**Calculated surface energy and mean nearest-neighbour distance of films that contain titanium**

Here we collect 12 films that contain titanium. For each one the table gives the surface energy and mean nearest-neighbour distance, calculated with PET-OMat-S+D3(BJ) using UPET 0.3.1.

```
crystal,crystal structure,film,surface energy (J/m²),mean nearest-neighbour distance (Å)
TiBrCl(100),P4/nmm,9.2 Å,0.29,2.5899
TiSnS4(110),Imma,10.0 Å,0.53,2.3806
HfTiO4(100),Pmma,7.8 Å,1.03,1.9254
Sr2TiSnO6(100),I4/m,5.6 Å,1.13,2.0201
ZrTiO4(001),P2/c,7.7 Å,1.23,1.9365
TiO2(001),Pbcn,9.8 Å,1.36,1.8377
MgTi2O5(001),Cmcm,5.1 Å,1.46,1.8229
Ti2GaPt2Sb(110),I-42d,4.3 Å,1.98,2.5278
TiSiC2(11-20),P6_3mc,4.9 Å,2.35,1.8717
Li2TiO3(010),C2/c,8.6 Å,2.47,1.9058
Ti3Pt3SiGe2(100),I-4m2,8.4 Å,2.47,2.5036
Ti2NiPtSi2(010),Pmc2_1,21.7 Å,3.03,2.4051
```

Sorting by surface energy does not bring any clear order into mean nearest-neighbour distance for this set. The surface energy ranges from 0.29 J/m² for TiBrCl(100) up to 3.03 J/m² for Ti2NiPtSi2(010). The 3 crystals that contain silicon have a mean surface energy of 2.62 J/m². For the others the mean is 1.28 J/m².